The table below lists the calculated shear modulus and longitudinal speed of sound of 11 crystals that contain lead, obtained with PET-MAD-S 1.6 in UPET 0.3.1. Unlike the other columns, the mean atomic mass comes from the formula alone rather than from the calculations.

```
crystal                    shear modulus (GPa)  mean atomic mass (u)  longitudinal speed of sound (km/s)
WMoPb2O8 (I-4)                            23.0                  68.5                               3.679
CdPbAs2 (I-42d)                           19.5                 117.4                               3.407
Pb2IN (R-3m)                              19.5                 138.8                               2.985
Si3Pb3N8 (R-3m)                          114.2                  58.4                               6.457
PbTiO3 (cubic perovskite)                 96.8                  60.6                               6.071
CsPbIF2 (Pmmm)                             5.4                 101.0                               2.497
SiGe18Pb (Pm)                             34.0                  77.1                               4.386
ZnCdPb2As4 (I-4)                          23.3                 111.5                               3.568
CaPb3F8 (Pm-3m)                           28.4                  67.8                               4.061
RbPbI3 (cubic perovskite)                  6.5                 134.7                               2.395
Pb4TeSeS2 (P2/m)                          23.5                 137.4                               3.212
```

There is a general trend for the shear modulus to be higher where the longitudinal speed of sound is higher. WMoPb2O8 does not fit this tendency: its longitudinal speed of sound is higher than that of Pb4TeSeS2 (3.679 km/s against 3.212 km/s), yet its shear modulus is lower (23.0 GPa against 23.5 GPa).

Calculations of this kind do not tell us whether all of these crystals can actually be made, and some of them exist only on paper.